### Minimum direct gap and ionisation energy computed for films with (11-20) faces

Below are minimum direct gap and ionisation energy of 14 films with (11-20) faces. All values were calculated in SIESTA with LDA. The crystal structures had been relaxed with PBEsol before these calculations.

| crystal | crystal structure | film | minimum direct gap (eV) | ionisation energy (eV) |
|---|---|---|---|---|
| Al2O3(11-20) | R3m | 9.1 Å | 3.43 | 7.06 |
| ZrZnO3(11-20) | R3c | 5.3 Å | 3.13 | 6.68 |
| ScGaO3(11-20) | R3c | 7.7 Å | 2.81 | 6.93 |
| InAgSeS(11-20) | R3m | 3.8 Å | 2.67 | 6.24 |
| Zn4CdS5(11-20) | R3m | 5.8 Å | 2.64 | 6.37 |
| Si2GeSn(11-20) | P3m1 | 6.1 Å, H-capped | 2.37 | 5.17 |
| Zn4TeSe2S(11-20) | P3m1 | 10.0 Å | 1.82 | 5.60 |
| ScGaN2(11-20) | R3m | 8.3 Å | 1.66 | 4.33 |
| YInTeSe(11-20) | R3m | 8.4 Å | 1.21 | 4.28 |
| Al2AsP(11-20) | R3m | 9.9 Å | 1.19 | 5.49 |
| Y2ScInN4(11-20) | R3m | 6.7 Å | 1.16 | 3.61 |
| Ge3Sn(11-20) | R3m | 8.3 Å, H-capped | 0.90 | 4.50 |
| Si5Ge4C(11-20) | R3m | 3.8 Å | 0.69 | 5.15 |
| AlGaPN(11-20) | R3m | 8.6 Å | 0.36 | 4.76 |

On the whole, the minimum direct gap is larger where the ionisation energy is higher. Si5Ge4C(11-20) is an exception: its ionisation energy is higher than that of YInTeSe(11-20) (5.15 eV against 4.28 eV), yet its minimum direct gap is smaller (0.69 eV against 1.21 eV). At 3.43 eV, the minimum direct gap of Al2O3(11-20) is the largest minimum direct gap in the table. At 0.36 eV, that of AlGaPN(11-20) is the smallest minimum direct gap.